# Table of mean nearest-neighbour distance and density for crystals that contain chlorine

Listed below are 6 crystals that contain chlorine. Their mean nearest-neighbour distance and density were calculated in UPET 0.3.1 with PET-OMat-S. Unlike the other columns, mean atomic mass follows directly from the formula.

| crystal | mean nearest-neighbour distance (Å) | density (g/cm³) | mean atomic mass (u) |
|---|---|---|---|
| CdSbS2Cl (Pnma) | 2.577 | 4.492 | 67 |
| Cd4P6ICl (C2) | 2.452 | 4.578 | 66 |
| CsKTaCl6 (F-43m) | 2.704 | 3.334 | 63 |
| MgNiAsCl (P-6m2) | 2.509 | 3.705 | 48 |
| Sr4H4BrCl3 (I4mm) | 2.710 | 3.630 | 45 |
| KNaCl2 (P-3m1) | 2.970 | 2.003 | 33 |

Of all entries, Cd4P6ICl has the highest density and KNaCl2 the lowest density, with 4.578 g/cm³ and 2.003 g/cm³. On the whole, the larger the mean nearest-neighbour distance, the lower the density. Against the trend, CdSbS2Cl has a larger mean nearest-neighbour distance than MgNiAsCl, 2.577 Å against 2.509 Å, while its density of 4.492 g/cm³ is higher than the 3.705 g/cm³ of MgNiAsCl.